What follows is a table of 6 crystals of space group P-6m2 with their density of states near the Fermi level, mean nearest-neighbour distance and formation energy, each value calculated with PBE+rVV10L in VASP.

```
crystal,DOS within 0.2 eV of the Fermi level (states/eV per atom),mean nearest-neighbour distance (Å),formation energy (eV/atom)
TaNbP2,0.17,2.541,-1.00
TaNbN2,0.19,2.210,-1.21
MoSnTe2Se2,0.31,2.915,-0.27
TiMoTe2Se2,0.47,2.663,-0.57
ReWS4,0.63,2.411,-0.60
NbMoTe2Se2,0.79,2.681,-0.50
```

MoSnTe2Se2 comes out with the largest mean nearest-neighbour distance in the table (2.915 Å), and TaNbN2 with the smallest mean nearest-neighbour distance (2.210 Å). The mean nearest-neighbour distance follows the formation energy fairly well, in the sense that crystals whose formation energy is higher mostly have a larger mean nearest-neighbour distance too. Not every pair fits, though. ReWS4 has a formation energy of -0.60 eV/atom and TaNbP2 one of -1.00 eV/atom, so ReWS4 is the one with the higher formation energy, and still its mean nearest-neighbour distance of 2.411 Å is smaller than the 2.541 Å of TaNbP2.